### Maximum atomic spin moment and density of states at the Fermi level in a set of crystals of two elements

For 7 crystals of two elements, the maximum atomic spin moment and density of states at the Fermi level were calculated with PBE using GPAW 26.7.0. The results are collected in the following table. The column for mean atomic mass requires no calculation, since it is determined by the chemical formula.

```
crystal               mean atomic mass (u)  max. spin moment of an atom (μB)  DOS at the Fermi level (states/eV per atom)
Mn2Fe3 (C2/m)                        55.48                             2.129                                          1.4
Fe3Ni2 (Immm)                        56.98                             2.613                                          0.9
Fe3Co2 (C2/m)                        57.08                             2.635                                          0.7
Ti3Ag (Cu3Au type)                   62.87                             0.114                                          2.3
Ni2Ru (antifluorite)                 72.82                             1.509                                          1.4
Co2Ru (antifluorite)                 72.98                             0.959                                          1.2
Fe3Pt2 (Immm)                       111.54                             2.872                                          0.9
```

The density of states at the Fermi level ranges from 0.7 states/eV per atom for Fe3Co2 to 2.3 states/eV per atom for Ti3Ag. In general, the maximum atomic spin moment is smaller where the density of states at the Fermi level is higher. A counterexample is provided by Mn2Fe3 and Co2Ru. The former has the higher density of states at the Fermi level, 1.4 states/eV per atom as opposed to 1.2 states/eV per atom, but the larger maximum atomic spin moment, 2.129 μB as opposed to 0.959 μB. A comparison of group means shows that the 4 crystals that contain iron average 1.0 states/eV per atom in density of states at the Fermi level, and the others 1.6 states/eV per atom.